Exercise: comparing lattice parameter a, Fermi velocity and maximum zone-centre phonon frequency without LO shift across crystals of the CsCl type

Using AM05 as implemented in VASP, the lattice parameter a, Fermi velocity and maximum zone-centre phonon frequency without LO shift were calculated for 10 crystals of the CsCl type. The results are shown below. The mean atomic mass is not a result of the calculations. It follows directly from the chemical formula.

```
crystal  a (Å)  mean Fermi velocity (×10⁵ m/s)  mean atomic mass (u)  max. phonon at Γ, no LO shift (cm⁻¹)
BeNi      2.58                             4.4                 33.85                                 510.3
CuAg      3.04                            12.6                 85.71                                 200.9
PtRu      3.06                             4.0                148.07                                 173.3
AlCu      2.96                             8.8                 45.26                                 260.1
MgAg      3.29                            12.8                 66.09                                 210.8
YAu       3.55                             6.0                142.94                                 104.7
LiAg      3.12                            10.1                 57.41                                 341.0
AlRu      2.97                             5.7                 64.03                                 329.0
YCu       3.43                             5.8                 76.23                                 147.1
ScAg      3.39                             4.3                 76.41                                 168.5
```

The maximum zone-centre phonon frequency without LO shift ranges from 104.7 cm⁻¹ for YAu up to 510.3 cm⁻¹ for BeNi. On the whole, the maximum zone-centre phonon frequency without LO shift decreases as the mean atomic mass increases. Check CuAg and YCu for yourself. CuAg has the higher mean atomic mass (85.71 u, against 76.23 u for YCu), yet its maximum zone-centre phonon frequency without LO shift (200.9 cm⁻¹) is higher than that of YCu (147.1 cm⁻¹).